# Crystals that contain oxygen, with minimum direct gap, formation energy and effective electron mass

The table lists minimum direct gap, formation energy and effective electron mass for 13 crystals that contain oxygen. All values were calculated with PBE in VASP.

```
crystal             minimum direct gap (eV)  formation energy (eV/atom)  electron mass (mₑ)
TaNbAg2O6 (Cm)                        1.928                      -1.926               0.373
Sr2ZrSnO6 (P4/mbm)                    2.743                      -2.770               0.376
Sc2GaInO6 (P-3m1)                     1.989                      -2.466               0.287
Mg4GeSnO8 (P3m1)                      2.558                      -2.193               0.358
BaSc2ZrO6 (R32)                       3.039                      -3.176               0.675
Al2In2CdHgO8 (Pm)                     0.527                      -1.745               0.179
Sc2TiPbO6 (R32)                       1.967                      -2.687               1.795
HfTi2SnO8 (Imm2)                      1.788                      -2.785               0.791
ScAlSi2O7 (C2)                        4.599                      -3.000               1.774
CsInSO (Pmm2)                         0.494                      -1.045               0.291
SrHfO3 (P4/mbm)                       3.906                      -3.396               0.506
BaZr2SnO6 (Cmcm)                      2.655                      -2.873               0.637
Hf2GeO6 (C222)                        4.486                      -2.753               0.642
```

Of all entries, CsInSO has the highest formation energy (-1.045 eV/atom) and SrHfO3 the lowest (-3.396 eV/atom). Where the formation energy is higher, the minimum direct gap is usually smaller.

Compare Mg4GeSnO8 (formation energy -2.193 eV/atom, minimum direct gap 2.558 eV) with HfTi2SnO8 (formation energy -2.785 eV/atom, minimum direct gap 1.788 eV). Mg4GeSnO8 has the higher formation energy, yet the larger minimum direct gap. One more exception concerns Hf2GeO6 and BaZr2SnO6. The formation energy is higher for Hf2GeO6 (-2.753 eV/atom) than for BaZr2SnO6 (-2.873 eV/atom), while the minimum direct gap of Hf2GeO6 (4.486 eV) is larger than that of BaZr2SnO6 (2.655 eV).